Computed maximum zone-centre phonon frequency without LO shift and volume per atom of crystals of space group R32

Covered here: 11 crystals of space group R32, each with its maximum zone-centre phonon frequency without LO shift and volume per atom as calculated by MACE-MPA-0 in MACE 0.3.16.

| crystal | max. phonon at Γ, no LO shift (cm⁻¹) | volume per atom (Å³) |
|---|---|---|
| BaTiAl2O6 | 769 | 11.25 |
| NaP2HO6 | 1201 | 7.55 |
| ZnIn5 | 110 | 25.49 |
| Ta3Nb3Sn2 | 141 | 18.70 |
| ScInO3 | 590 | 12.65 |
| Ag5Sn | 133 | 18.96 |
| NaLiNb2S6 | 394 | 20.81 |
| NdAl2BO6 | 877 | 10.07 |
| LaY3B4O12 | 1212 | 12.98 |
| CaZrAl2O6 | 767 | 10.12 |
| BaSc2NbO6 | 735 | 13.80 |

- Volume per atom and maximum zone-centre phonon frequency without LO shift tend to move in opposite directions here: where the volume per atom is larger, the maximum zone-centre phonon frequency without LO shift is usually lower.
- Consider LaY3B4O12 and CaZrAl2O6. Although the volume per atom of LaY3B4O12 is larger (12.98 Å³ against 10.12 Å³), its maximum zone-centre phonon frequency without LO shift is higher: 1212 cm⁻¹ against 767 cm⁻¹.
- Splitting the table, the 7 crystals that contain oxygen average 879 cm⁻¹ in maximum zone-centre phonon frequency without LO shift, while the others average 194 cm⁻¹.